## Calculated Poisson's ratio, Young's modulus and effective electron mass, crystals of four elements

The table lists Poisson's ratio, Young's modulus and effective electron mass for 10 crystals of four elements. We compute all values with PBEsol in GPAW.

| crystal | structure | Poisson's ratio | Young's modulus (GPa) | electron mass (mₑ) |
|---|---|---|---|---|
| K2Na2HCl3 | I4/mmm | 0.26 | 30.12 | 1.385 |
| Li4AlGa3C4 | P-43m | 0.14 | 285.43 | 0.383 |
| Sr2HfSnO6 | C2/m | 0.29 | 206.10 | 0.381 |
| K4CdAsP | R3m | 0.29 | 21.37 | 0.248 |
| BeCdSi2As4 | I-4 | 0.26 | 107.18 | 0.242 |
| CuBiPCl | Pmn2_1 | 0.32 | 50.57 | 0.228 |
| MgPbTeSe | R3m | 0.28 | 67.59 | 0.218 |
| K2Ca2BiAs | P4mm | 0.29 | 26.14 | 0.191 |
| Zn3CdSeS3 | P3m1 | 0.32 | 70.48 | 0.137 |
| Zn3HgSe2S2 | P3m1 | 0.33 | 67.45 | 0.086 |

For the effective electron mass, K2Na2HCl3 leads the table with 1.385 mₑ, and Zn3HgSe2S2 comes last with 0.086 mₑ. The table shows the effective electron mass mostly running against the Poisson's ratio: higher Poisson's ratio, smaller effective electron mass. Sr2HfSnO6 and BeCdSi2As4 do not fit the tendency. With the higher Poisson's ratio (0.29 against 0.26), Sr2HfSnO6 still has the larger effective electron mass (0.381 mₑ against 0.242 mₑ). Among these crystals, 3 contain potassium. Their effective electron mass averages 0.608 mₑ, while the rest average 0.239 mₑ.